The table below lists the work function, surface energy and density of states near the Fermi level of 17 films that contain hafnium, calculated with PBEsol in VASP.

| crystal | crystal structure | film | work function (eV) | surface energy (J/m²) | DOS within 0.2 eV of the Fermi level (states/eV per atom) |
|---|---|---|---|---|---|
| HfNiSi4(11-20) | R-3m | 7.3 Å | 4.6 | 1.62 | 0.439 |
| Hf2Ni3Si4(110) | Cmce | 4.8 Å | 4.5 | 2.19 | 0.596 |
| HfMoAs2(010) | Imm2 | 7.1 Å | 4.5 | 1.90 | 0.703 |
| HfFe2W(110) | P4/mmm | 6.4 Å | 4.4 | 2.41 | 0.762 |
| HfCo2Si(110) | P4/mmm | 3.9 Å | 4.3 | 1.95 | 1.244 |
| Hf3TiC4(110) | P4/mmm | 9.1 Å | 4.1 | 1.91 | 0.175 |
| HfNi(001) | Cmcm | 8.0 Å | 4.1 | 2.25 | 0.831 |
| HfAlNi(10-10) | P-62m | 17.7 Å | 4.0 | 2.43 | 0.534 |
| HfWO4(010) | Cmmm | 6.9 Å | 3.8 | 0.97 | 0.713 |
| HfTaC2(11-20) | R-3m | 6.4 Å | 3.8 | 3.79 | 0.425 |
| HfTi2(11-20) | P-6m2 | 4.7 Å | 3.8 | 1.93 | 1.924 |
| Hf2Ti3N5(001) | Immm | 7.6 Å | 3.7 | 3.18 | 0.636 |
| ZrHfTa2NbC5(010) | Imm2 | 6.8 Å | 3.5 | 1.71 | 0.217 |
| HfH2(100) | I4/mmm | 8.7 Å | 3.2 | 2.17 | 0.368 |
| HfTi4N5(001) | Immm | 15.1 Å | 3.1 | 2.96 | 0.450 |
| HfTi2CN2(110) | I4/mmm | 8.8 Å | 3.1 | 1.41 | 0.301 |
| SrHf5(110) | P2/m | 8.3 Å | 3.1 | 1.24 | 1.367 |

Of the crystals in the table, HfTi2(11-20) has the highest density of states near the Fermi level (1.924 states/eV per atom) and Hf3TiC4(110) the lowest (0.175 states/eV per atom). Comparing the density of states near the Fermi level with the work function across the table reveals no clear pattern. The 4 crystals that contain carbon have a mean density of states near the Fermi level of 0.279 states/eV per atom, the remaining ones a mean of 0.813 states/eV per atom.